Below are density of states near the Fermi level and work function of 9 films with (110) faces. All values come from RPBE calculations in VASP. All structures had been relaxed with PBE before these calculations.

| crystal | crystal structure | film | DOS within 0.2 eV of the Fermi level (states/eV per atom) | work function (eV) |
|---|---|---|---|---|
| Zr2CN(110) | P4/mmm | 11.6 Å | 0.244 | 2.711 |
| ZrHfCN(110) | P4/mmm | 9.2 Å | 0.200 | 2.813 |
| ScN(110) | rock salt | 8.0 Å | 0.103 | 2.990 |
| Hf2CuPt(110) | P4/mmm | 9.4 Å | 0.957 | 3.869 |
| WMoN(110) | P2/m | 9.9 Å | 0.593 | 3.929 |
| TiMoSi4(110) | F222 | 8.2 Å | 0.517 | 4.137 |
| Ti2AlGa(110) | Pmmm | 11.6 Å | 1.098 | 4.154 |
| Ni2SiGe(110) | Pmm2 | 4.6 Å | 0.405 | 4.630 |
| AuPd(110) | P4/nmm | 8.1 Å | 1.015 | 5.030 |

The work function and the density of states near the Fermi level largely follow each other: a larger work function usually comes with a higher density of states near the Fermi level. One exception is Ni2SiGe(110) compared with Hf2CuPt(110): its work function is larger (4.630 eV against 3.869 eV), but its density of states near the Fermi level is lower (0.405 states/eV per atom against 0.957 states/eV per atom).

The work function is larger for ScN(110) (2.990 eV) than for Zr2CN(110) (2.711 eV), but the density of states near the Fermi level is lower for ScN(110) (0.103 states/eV per atom) than for Zr2CN(110) (0.244 states/eV per atom), so this pair is another exception. With almost equal work function, 4.137 eV for TiMoSi4(110) and 4.154 eV for Ti2AlGa(110), the two differ clearly in density of states near the Fermi level: 0.517 states/eV per atom against 1.098 states/eV per atom.